# Computed lattice parameter a, Poisson's ratio, elastic constant C44 and band gap for crystals of space group Fm-3m that contain oxygen

Below are calculated values for 9 crystals of space group Fm-3m that contain oxygen. The table gives the lattice parameter a, Poisson's ratio, elastic constant C44 and band gap, computed with r2SCAN in the unnamed plane-wave code.

| crystal | a (Å) | Poisson's ratio | C44 (GPa) | band gap (eV) |
|---|---|---|---|---|
| Sr2FeBiO6 | 8.1091 | 0.276 | 78.1 | 0.000 |
| KLaTi2O6 | 7.8027 | 0.251 | 115.6 | 2.188 |
| Sr2LiReO6 | 7.8476 | 0.259 | 74.5 | 2.127 |
| BaTi2PbO6 | 7.9298 | 0.252 | 121.5 | 2.212 |
| Sr2HfPbO6 | 8.3369 | 0.276 | 67.7 | 3.254 |
| KLaZr2O6 | 8.2762 | 0.270 | 73.9 | 3.028 |
| Ca2AlRuO6 | 7.5735 | 0.260 | 106.6 | 0.493 |
| K2TaBiO6 | 8.1422 | 0.225 | 86.5 | 1.138 |
| KLaHf2O6 | 8.2188 | 0.260 | 81.5 | 3.190 |

- In general, a higher Poisson's ratio goes with a lower elastic constant C44.
- An exception to the trend: BaTi2PbO6 has a higher Poisson's ratio than K2TaBiO6 (0.252 against 0.225), but a higher elastic constant C44 (121.5 GPa against 86.5 GPa).
- With almost equal Poisson's ratios (0.259 and 0.260), Sr2LiReO6 and Ca2AlRuO6 still differ clearly in elastic constant C44: 74.5 GPa against 106.6 GPa.
- The mean Poisson's ratio is 0.270 for the 3 crystals that contain strontium, and 0.253 for the others.